The table reports defect formation energy, maximum gap near the Fermi level and maximum shift of a host atom for 8 point defects in crystals that contain sulfur. These values were not measured but calculated, with r2SCAN in VASP.

```
crystal     crystal structure                                            defect  defect formation energy (eV)  max. gap near the Fermi level (eV)  max. shift of a host atom (Å)
Zn2Cd2SeS3               P3m1                 Xe interstitial, cell of 33 atoms                         5.532                               0.542                           1.60
MgGeCS                   Pmm2                      Ge vacancy, cell of 31 atoms                         4.716                               0.317                           0.33
Y2ZnS4                 spinel                       S vacancy, cell of 27 atoms                         4.314                               1.168                           1.19
KLi2PS4                 I-42m                Li-on-P antisite, cell of 32 atoms                         2.947                               2.335                           0.92
GaInSeS                     –               Ga vacancy, sheet, cell of 35 atoms                         2.719                               1.635                           1.14
ZnGaPS                    R3m                 P-on-S antisite, cell of 28 atoms                         2.267                               2.233                           0.09
Ge4SnTe4S                 R3m        Ge vacancy (site 1 of 4), cell of 29 atoms                         0.525                               0.870                           0.19
Mg2SeS                     Cm  Se-on-S antisite (site 1 of 3), cell of 36 atoms                         0.384                               3.607                           0.11
```

The largest maximum gap near the Fermi level in the table is found for the Se-on-S antisite in Mg2SeS (3.607 eV), and the smallest maximum gap near the Fermi level for the Ge vacancy in MgGeCS (0.317 eV). Crystals with a higher defect formation energy tend to have a smaller maximum gap near the Fermi level. One deviation is seen for the Li-on-P antisite in KLi2PS4 compared with the Ge vacancy in Ge4SnTe4S: the defect formation energy is higher for the Li-on-P antisite in KLi2PS4 (2.947 eV) than for the Ge vacancy in Ge4SnTe4S (0.525 eV), whereas the maximum gap near the Fermi level of the Li-on-P antisite in KLi2PS4 (2.335 eV) is larger than that of the Ge vacancy in Ge4SnTe4S (0.870 eV). Neutral defects are assumed throughout, and atoms added or removed are taken from or given to the pure elements.